### Shear modulus and formation energy, calculated for crystals that contain gallium

The table gives shear modulus and formation energy for 12 crystals that contain gallium, calculated with PBEsol in VASP.

```
crystal      structure  shear modulus (GPa)  formation energy (eV/atom)
Al2GaInSb4        P3m1                 25.4                       -0.08
Al3GaSb2As2      P-4m2                 33.9                       -0.24
Ga3In2As5           Cm                 34.7                       -0.25
AlGa2As2P           Cm                 44.5                       -0.38
AlGaNiPd          P4mm                 52.9                       -0.64
Ga4AsPN2         P-42m                 58.8                       -0.21
GaNi2As         Pmc2_1                 62.7                       -0.38
MgGa4CdO8        F-43m                 64.5                       -1.98
MgZnGa4O8        F-43m                 79.4                       -2.07
ScGa2InO6        P-3m1                 80.8                       -2.31
ScAlGa2O6           R3                 95.3                       -2.64
Cr3GaO           Pm-3m                121.8                       -0.46
```

Shear modulus and formation energy tend to move in opposite directions in this table. An exception is Cr3GaO. Its shear modulus, 121.8 GPa, is higher than that of MgZnGa4O8, 79.4 GPa, but its formation energy, -0.46 eV/atom, is higher than the -2.07 eV/atom of MgZnGa4O8.